# A comparison of shear modulus, minimum optical phonon frequency and elastic constant C44 among crystals that contain nitrogen

For each of 14 crystals that contain nitrogen, we calculated the shear modulus, minimum optical phonon frequency and elastic constant C44 with PET-MAD-S 1.6, using UPET.

```
crystal            shear modulus (GPa)  min. optical phonon at Γ (cm⁻¹)  C44 (GPa)
YGaN2 (P3m1)                      40.0                            123.6      35.55
TiAl3N4 (P-43m)                  118.5                            308.7     155.53
CuSbN2 (I-42d)                    43.7                             69.1      59.97
YIn2N3 (P-3m1)                    95.8                            103.6      81.50
TaVN2 (P3m1)                      47.8                            114.7      33.51
Al2In5N7 (R-3m)                  110.9                             60.9     108.38
AlGa5As2N4 (P3m1)                 58.6                             46.8      56.42
MgSiN2 (P3m1)                     97.7                            226.1      73.37
HfWCN (P4/mmm)                   119.6                           -105.7      60.96
Hf2WCN2 (P3m1)                   179.9                             95.2     142.09
Sc2BN3 (I4/mmm)                   87.1                           -445.7      67.23
Hg3NF3 (Pm-3m)                    20.1                             31.8      15.40
Sc2TaNbN4 (P-6m2)                186.1                            119.4     184.16
Sc4GaN5 (I4/m)                   142.8                             71.6     161.43
```

Sorting the table by elastic constant C44 shows the shear modulus mostly increasing along with it. Compare YIn2N3 and HfWCN. The elastic constant C44 of YIn2N3 (81.50 GPa) is higher than that of HfWCN (60.96 GPa), but the shear modulus of YIn2N3 (95.8 GPa) is lower than that of HfWCN (119.6 GPa). With almost equal elastic constant C44, 59.97 GPa for CuSbN2 and 60.96 GPa for HfWCN, the two crystals still differ clearly in shear modulus: 43.7 GPa and 119.6 GPa.

Some frequencies in the table are listed as negative. By convention, these are imaginary frequencies, and they show that the structure, as given, is not stable.